## Ionisation energy and electron affinity for single layers

Below are 9 single layers with their ionisation energy and electron affinity. All values are calculated: rev-vdW-DF2, run in CP2K. Structural relaxation was done separately, with PBEsol.

| crystal | ionisation energy (eV) | electron affinity (eV) |
|---|---|---|
| WMoO4 | 6.8 | 5.57 |
| AlGaPBr | 5.6 | 5.11 |
| PtSnTeSeS2 | 5.1 | 4.71 |
| In2PICl2 | 5.5 | 5.32 |
| Sc2PICl2 | 4.9 | 3.91 |
| PtSnSe2S2 | 5.6 | 4.83 |
| Al2PBr | 5.1 | 4.56 |
| In2Sb6Te5Se6S | 5.4 | 4.95 |
| ZrSe2 | 5.6 | 5.25 |

A larger electron affinity tends to go with a higher ionisation energy, though not in every case. In2PICl2 and AlGaPBr go against this. In2PICl2 has the larger electron affinity (5.32 eV against 5.11 eV), yet its ionisation energy is lower: 5.5 eV against 5.6 eV. The ionisation energy ranges from 4.9 eV for Sc2PICl2 to 6.8 eV for WMoO4.